Crystals of space group C2: mean nearest-neighbour distance and density

The mean nearest-neighbour distance and density given here for 17 crystals of space group C2 are computed values. They come from PBEsol calculations carried out with GPAW. Calculations of this kind do not show whether all of these crystals can be made. Some of them exist only on paper.

```
crystal        mean nearest-neighbour distance (Å)  density (g/cm³)
Ti2GaSeS2                                    2.473            5.255
Si3Ge5Sn2                                    2.452            4.756
GaAu                                         2.655           11.965
AgAuSb3                                      2.770            9.205
Pd7PtMo4                                     2.708           12.562
Ge2Se3S                                      2.311            4.427
Zn2Sn2SbAs3                                  2.514            5.622
ZnCdHgS3                                     2.406            6.483
Mo3Si4Ge2                                    2.567            7.299
TiMoSi2Ge2                                   2.548            6.654
AlGaIn4Sb2As4                                2.595            5.381
TaNb2Al2W3                                   2.591           12.564
In2Ag2TeSe3                                  2.624            5.890
Si2GePbO8                                    1.689            4.260
Al5Ga2As7                                    2.460            4.122
Cd2Ge2Bi2AsP                                 2.525            6.584
BiSbTe3                                      2.928            7.381
```

Of all crystals listed, BiSbTe3 has the largest mean nearest-neighbour distance (2.928 Å). Si2GePbO8 has the smallest mean nearest-neighbour distance (1.689 Å). Crystals with a higher density tend to have a larger mean nearest-neighbour distance. The trend is not strict. Compare TaNb2Al2W3 with BiSbTe3. The density is 12.564 g/cm³ for TaNb2Al2W3 and 7.381 g/cm³ for BiSbTe3. The mean nearest-neighbour distance, however, is 2.591 Å for TaNb2Al2W3 and 2.928 Å for BiSbTe3, so that of TaNb2Al2W3 is smaller.